Results for crystals of the Cu3Au type: Fermi velocity, lattice parameter a and density of states near the Fermi level

This table holds the calculated Fermi velocity, lattice parameter a and density of states near the Fermi level of 10 crystals of the Cu3Au type. The calculations were done in VASP at the SCAN level.

```
crystal	mean Fermi velocity (×10⁵ m/s)	a (Å)	DOS within 0.2 eV of the Fermi level (states/eV per atom)
Li3La	1.3	4.8100	1.3
Cs3Sr	3.4	7.2339	1.2
Ta3Ni	3.7	3.9932	1.1
Rb3Sr	5.1	6.8644	1.1
K3Sr	5.7	6.5313	1.0
FePt3	4.2	3.8430	0.8
NiMo3	5.4	3.8419	0.8
TaCo3	3.2	3.5826	0.6
ZrPd3	2.7	3.9836	0.4
Cu3As	9.7	3.6770	0.3
```

Looking at the lattice parameter a column, the values range from 3.5826 Å for TaCo3 up to 7.2339 Å for Cs3Sr. Crystals with a larger lattice parameter a mostly have a higher density of states near the Fermi level as well.

Rb3Sr and Li3La go against this tendency. With a lattice parameter a of 6.8644 Å, Rb3Sr is above Li3La (4.8100 Å), while the density of states near the Fermi level of Rb3Sr, 1.1 states/eV per atom, is lower than that of Li3La, 1.3 states/eV per atom. Splitting the table helps here: the 3 crystals that contain strontium have an average lattice parameter a of 6.8765 Å, the other crystals one of 3.9616 Å. Although Ta3Ni and ZrPd3 are close in lattice parameter a, at 3.9932 Å and 3.9836 Å, their density of states near the Fermi level is quite different (1.1 states/eV per atom and 0.4 states/eV per atom).